## Computed mean nearest-neighbour distance, band gap and density of crystals that contain sulfur

Calculations with PBE in VASP give the mean nearest-neighbour distance, band gap and density of 19 crystals that contain sulfur. The table collects the results. Band gaps calculated with PBE are usually smaller than measured ones.

| crystal | structure | mean nearest-neighbour distance (Å) | band gap (eV) | density (g/cm³) |
|---|---|---|---|---|
| Hg5Te2SeS2 | I4mm | 2.799 | 0.000 | 9.1 |
| Hg2TeS | P3m1 | 2.671 | 0.000 | 7.3 |
| Pt2SeS | P-6m2 | 2.624 | 0.000 | 11.5 |
| Mg3Zn2Pb3S8 | C2/m | 2.609 | 1.015 | 5.2 |
| Hf2Sn2Te3Se4S | P1 | 2.566 | 0.567 | 4.9 |
| Mg2TeS | P3m1 | 2.554 | 1.492 | 3.1 |
| Zn2Hg3PbS6 | P3m1 | 2.502 | 0.261 | 6.1 |
| MgAl3InCdS8 | R3m | 2.466 | 1.869 | 3.4 |
| Lu2ZrS2N2 | P-6m2 | 2.427 | 0.936 | 7.0 |
| Zn3CdHg2S6 | Cm | 2.413 | 0.647 | 5.4 |
| TaNbS5 | Pm | 2.391 | 0.000 | 4.2 |
| Mg2Zn5CdS8 | R3m | 2.384 | 1.706 | 3.6 |
| NaInGeS4 | P6_3 | 2.369 | 1.101 | 2.6 |
| Sc2ZrS2N2 | P-6m2 | 2.366 | 0.610 | 3.8 |
| Nb2InCoS2 | Pm | 2.349 | 0.000 | 7.0 |
| Li2TiCu2S4 | I-42m | 2.329 | 1.482 | 3.2 |
| ZnCuS2 | Pmc2_1 | 2.290 | 0.000 | 4.2 |
| SiSnS4 | P2 | 2.227 | 1.549 | 3.0 |
| CoCu2SiS4 | I-42m | 2.220 | 0.000 | 4.0 |

- Crystals with a larger band gap tend to have a lower density. The rule is not strict.
- Lu2ZrS2N2 is an exception. Its band gap is larger than that of CoCu2SiS4 (0.936 eV against 0.000 eV). Yet its density, 7.0 g/cm³, is higher than that of CoCu2SiS4, 4.0 g/cm³.
- Another exception appears when Zn2Hg3PbS6 is compared with TaNbS5. Zn2Hg3PbS6 has a larger band gap (0.261 eV against 0.000 eV). Its density is still higher (6.1 g/cm³ against 4.2 g/cm³).
- Consider the 4 crystals that contain magnesium. Their mean band gap is 1.520 eV. The remaining crystals average 0.477 eV.